**Worked example: the maximum zone-centre phonon frequency without LO shift and elastic constant C11 of crystals of space group R-3 that contain oxygen**

The table below lists the maximum zone-centre phonon frequency without LO shift and elastic constant C11 of 12 crystals of space group R-3 that contain oxygen. All values were calculated with MACE-MPA-0 in MACE.

```
crystal     max. phonon at Γ, no LO shift (cm⁻¹)  C11 (GPa)
NbRu3O8                                    598.3      391.9
La2TiSnO6                                  607.0      207.3
Na2TaNbO6                                  908.4      252.2
La2AlGaO6                                  687.6      312.4
CaLu2CrO6                                  606.8      249.0
HfCdB2O6                                  1166.9      259.7
Bi2TeO6                                    673.2       45.3
Hf8O13                                     598.1      193.5
SnPb3O6                                    615.6      180.2
Li2MgSi2O6                                1016.6      107.8
LiNbO3                                     720.7      170.3
Ba2SrRuO6                                  685.2      130.6
```

Among these crystals, the elastic constant C11 is highest for NbRu3O8 and lowest for Bi2TeO6, with values of 391.9 GPa and 45.3 GPa respectively. Knowing the maximum zone-centre phonon frequency without LO shift of a crystal in this table does not allow a reliable guess at its elastic constant C11. Although NbRu3O8 and CaLu2CrO6 have almost equal maximum zone-centre phonon frequency without LO shift, 598.3 cm⁻¹ and 606.8 cm⁻¹, their values of elastic constant C11 are clearly different, 391.9 GPa and 249.0 GPa.